Each of the 12 oxygen-doped crystals below appears with its distance to the site's neighbours and change in volume per atom, computed with PET-MAD-S 1.6 in UPET.

| crystal | crystal structure | defect | mean distance to neighbours (Å) | change in volume (%) |
|---|---|---|---|---|
| Cs2WCl6 | Fm-3m | O-doped, cell of 36 atoms | 1.7031 | 0.1 |
| WB2 | P6_3/mmc | O-doped, cell of 48 atoms | 1.7764 | 0.8 |
| TiH2 | fluorite | O-doped, cell of 24 atoms | 1.9620 | 2.5 |
| NbMoB4 | Pmmm | O-doped, cell of 24 atoms | 1.9922 | 1.8 |
| WMo3C4 | P-6m2 | O-doped, cell of 24 atoms | 2.2131 | -0.4 |
| Nb2W3C2N3 | P-6m2 | O-doped, cell of 40 atoms | 2.2440 | -0.2 |
| TiMo3CN3 | P3m1 | O-doped, cell of 32 atoms | 2.2486 | -0.2 |
| TaMoN | P4/nmm | O-doped, cell of 24 atoms | 2.2661 | 0.2 |
| TaMoN2 | P6_3/mmc | O-doped, cell of 32 atoms | 2.2852 | 0.4 |
| TiWPC | P-6m2 | O-doped, cell of 32 atoms | 2.4022 | -1.7 |
| Ta2WMoP4 | Amm2 | O-doped, cell of 24 atoms | 2.4717 | -1.6 |
| ZrWCS | P-6m2 | O-doped, cell of 32 atoms | 2.5595 | -2.4 |

On the whole, the change in volume per atom runs against the distance to the site's neighbours, with a larger distance to the site's neighbours usually accompanied by a smaller change in volume per atom. One case against the tendency: O-doped TaMoN2, with a larger distance to the site's neighbours than O-doped WMo3C4 (2.2852 Å against 2.2131 Å), has a change in volume per atom of 0.4 %, which is larger than the -0.4 % of O-doped WMo3C4.